Here we compare 17 films with (110) faces. For each, the table gives the mean nearest-neighbour distance, maximum atomic spin moment and density of states near the Fermi level. These were calculated with PBEsol, using the unnamed plane-wave code.

| crystal | crystal structure | film | mean nearest-neighbour distance (Å) | max. spin moment of an atom (μB) | DOS within 0.2 eV of the Fermi level (states/eV per atom) |
|---|---|---|---|---|---|
| NiPd(110) | P4/mmm | 5.7 Å | 2.5351 | 0.892 | 1.7 |
| CoNiRu2(110) | Pmmm | 6.3 Å | 2.5013 | 1.099 | 1.3 |
| CoNiPd2(110) | Pmm2 | 4.3 Å | 2.4394 | 2.021 | 1.3 |
| MnFePdSi(110) | – | 8 Å, Fe at the surface | 2.4269 | 3.543 | 0.7 |
| AlFe2Co(110) | – | 8 Å, Co at the surface | 2.3953 | 2.570 | 1.2 |
| Mn5Zn2Al3Co10(110) | – | 10 Å, Zn at the surface | 2.3890 | 2.968 | 1.0 |
| FeCo(110) | CsCl type | 5.9 Å | 2.3887 | 2.816 | 0.8 |
| Ni(110) | fcc | 8.6 Å | 2.3840 | 0.779 | 1.8 |
| Fe3Co5Ag2(110) | – | 10 Å, Ag at the surface | 2.3820 | 2.689 | 0.8 |
| La2Co3(110) | Cmce | 6.4 Å | 2.3814 | 1.272 | 1.1 |
| Fe5Co2Ni3(110) | P2/m | 6.4 Å | 2.3777 | 2.855 | 1.0 |
| MnCo3(110) | P4/mmm | 5.9 Å | 2.3605 | 3.373 | 1.2 |
| MnAlCo2(110) | Heusler | 4.0 Å | 2.3447 | 2.577 | 1.4 |
| ZrTi3CrN5(110) | I4mm | 4.3 Å | 2.0347 | 1.377 | 0.5 |
| FeCoB(110) | Fmmm | 5.3 Å | 2.0288 | 2.542 | 0.9 |
| Ti3SO5(110) | – | 10 Å, S at the surface | 1.9643 | 0.190 | 0.2 |
| VO2(110) | – | 13 Å, O at the surface | 1.8292 | 1.006 | 0.4 |

Of all crystals in the table, MnFePdSi(110) has the largest maximum atomic spin moment, at 3.543 μB. The smallest maximum atomic spin moment belongs to Ti3SO5(110), at 0.190 μB. There is no clear tendency linking the mean nearest-neighbour distance to the maximum atomic spin moment here. Mn5Zn2Al3Co10(110) and Ni(110) are a useful pair. They share nearly the same mean nearest-neighbour distance (2.3890 Å and 2.3840 Å). Yet their maximum atomic spin moment is clearly different (2.968 μB and 0.779 μB).